For 8 crystals of space group P6_222 that contain germanium, the density and lattice parameter a were calculated at the r2SCAN level using the unnamed code. The results are collected in the following table. The mean atomic mass is not a result of the calculations. It follows directly from the chemical formula.

| crystal | density (g/cm³) | mean atomic mass (u) | a (Å) |
|---|---|---|---|
| TaGe2 | 11.263 | 108.7 | 4.9713 |
| TiGe2 | 6.775 | 64.4 | 4.9130 |
| VGe2 | 7.534 | 65.4 | 4.7780 |
| GeSe2 | 3.678 | 76.9 | 6.9410 |
| WGe2 | 12.090 | 109.7 | 4.8086 |
| GeS2 | 2.594 | 45.6 | 6.5207 |
| NbGe2 | 8.155 | 79.4 | 4.9799 |
| GeO2 | 3.546 | 34.9 | 5.3687 |

The density and the lattice parameter a tend to run in opposite directions: where the density is higher, the lattice parameter a is usually smaller. The trend does not hold for every pair. TaGe2 has the higher density (11.263 g/cm³ against 7.534 g/cm³), yet its lattice parameter a is larger than that of VGe2 (4.9713 Å against 4.7780 Å). In the series VGe2 4.7780 Å, NbGe2 4.9799 Å, TaGe2 4.9713 Å, one element moves down a group of the periodic table, but the lattice parameter a does not change in one direction throughout. At one end of the lattice parameter a range stands GeSe2 with 6.9410 Å. At the other end stands VGe2 with 4.7780 Å.